Below are the mean nearest-neighbour distance, density, effective electron mass and band gap for 10 crystals that contain fluorine. I obtained every value from rev-vdW-DF2 calculations run in Quantum ESPRESSO 7.5.

```
crystal,mean nearest-neighbour distance (Å),density (g/cm³),electron mass (mₑ),band gap (eV)
BrF3 (Cmc2_1),1.885,3.5,1.5,1.987
PF3 (P6_3),1.610,2.0,2.1,5.666
CaPbF4 (P4/nmm),2.286,5.7,0.7,4.170
BaPbF4 (P4/nmm),2.397,6.6,0.6,4.154
BeGeF4 (Pnma),1.619,3.2,1.0,5.266
ZrSnF6 (P2/c),2.103,4.9,1.4,4.102
TlF (P4/nmm),2.470,8.6,0.4,2.894
SrBeF4 (Pmmn),1.694,3.4,0.6,7.205
SrPbF4 (P4/nmm),2.340,6.2,0.6,4.187
CuBiNF (P3m1),2.041,7.5,0.7,0.488
```

Among these results, PF3 has the lowest density (2.0 g/cm³) and TlF the highest density (8.6 g/cm³). On the whole, a higher density is mostly found in the crystals whose mean nearest-neighbour distance is larger. The trend fails for CaPbF4 and CuBiNF. CaPbF4 leads in mean nearest-neighbour distance, 2.286 Å to 2.041 Å, and yet its density of 5.7 g/cm³ is lower than the 7.5 g/cm³ of CuBiNF. For the series CaPbF4 5.7 g/cm³, SrPbF4 6.2 g/cm³, BaPbF4 6.6 g/cm³, in which a single element moves down its group, each step gives a larger value of density.